### Crystals of space group Amm2: volume per atom and density

Calculated with PBE+D3(BJ) in VASP 6.6.1: volume per atom and density for 17 crystals of space group Amm2.

```
crystal     volume per atom (Å³)  density (g/cm³)
Al2B4SbN5                 13.203              3.0
AlGa2B3N6                 11.586              3.4
Al4SbAs2P                 23.603              3.6
AlB2As3                   19.832              3.8
GaAlN2                    12.492              4.1
AlB5Sb6                   23.113              4.9
MgZnGe4O10                11.048              5.1
Ga4SbAs2P                 23.645              5.1
GaIn3As3P                 26.365              5.3
In4SbAs2P                 29.355              5.4
Zn5CdTe6                  30.901              5.4
GaIn3As4                  27.127              5.5
Cu3AuO8                   10.981              6.5
LaYTe6                    30.060              6.9
MgPbO2                    14.237              7.7
ZrGePb2O6                 13.772              8.1
AgAu3O8                   13.528              8.5
```

Here density says little about volume per atom. Mean atomic mass (u) divided by volume per atom (Å³), multiplied by 1.6605, gives the density in g/cm³. The 6 crystals that contain aluminium have a mean density of 3.8 g/cm³, the rest 6.3 g/cm³.

These calculations do not show whether all of these crystals can be made. Some exist only on paper.